The following table holds results for 12 crystals of three elements, namely their densities of states near the Fermi level. These were computed with PBE in FLEUR. Before these calculations, the structures had been relaxed with a different method, PBE+D3(BJ). The mean atomic mass follows from the formula of each crystal, so it is known before any calculation is run.

| crystal | structure | DOS within 0.2 eV of the Fermi level (states/eV per atom) | mean atomic mass (u) |
|---|---|---|---|
| NbNiS4 | P-6m2 | 0.54 | 46.6 |
| Nb2CS2 | P-3m1 | 0.27 | 52.4 |
| PtMoS4 | P-6m2 | 0.52 | 69.9 |
| MoSbF | P-6m2 | 0.77 | 78.9 |
| ZrSnSe4 | P2/m | 0.24 | 87.6 |
| NbSn2Se6 | C2/m | 0.26 | 89.4 |
| Re2SeS3 | Cm | 0.28 | 91.3 |
| TaSeS | P-6m2 | 0.79 | 97.3 |
| Sn3Te2Se4 | P-3m1 | 0.27 | 103.0 |
| NbPt2Se6 | C2/m | 0.61 | 106.3 |
| TaTeS | P-6m2 | 1.10 | 113.5 |
| HfVTe4 | P2/m | 0.49 | 123.3 |

The density of states near the Fermi level ranges from 0.24 states/eV per atom for ZrSnSe4 to 1.10 states/eV per atom for TaTeS. The values in the table do not show any clear tendency linking the density of states near the Fermi level with the mean atomic mass. The 3 crystals that contain tin have a mean density of states near the Fermi level of 0.26 states/eV per atom, against 0.60 states/eV per atom for the rest.